The table lists lattice parameter a, Debye temperature and elastic constant C44 for 10 crystals with the zinc-blende structure. I calculated all values with r2SCAN in GPAW 26.7.0.

| crystal | a (Å) | elastic Debye temperature (K) | C44 (GPa) |
|---|---|---|---|
| HgTe | 6.57 | 136.1 | 20.23 |
| GaSb | 6.12 | 271.0 | 43.61 |
| ZnSe | 5.65 | 283.4 | 42.37 |
| AlP | 5.48 | 566.1 | 66.77 |
| CuSe | 5.45 | 174.1 | 18.29 |
| BeSe | 5.17 | 465.8 | 70.45 |
| CdO | 5.07 | 203.5 | 28.43 |
| SnC | 5.04 | 486.9 | 126.25 |
| TaC | 4.81 | 394.2 | 98.78 |
| GeC | 4.57 | 751.6 | 203.59 |

The Debye temperature and the elastic constant C44 tend to rise together in this table. AlP and TaC go against this. AlP has the higher Debye temperature (566.1 K against 394.2 K), yet its elastic constant C44 is lower: 66.77 GPa against 98.78 GPa. GeC has the highest Debye temperature in the table, 751.6 K. HgTe has the lowest, 136.1 K.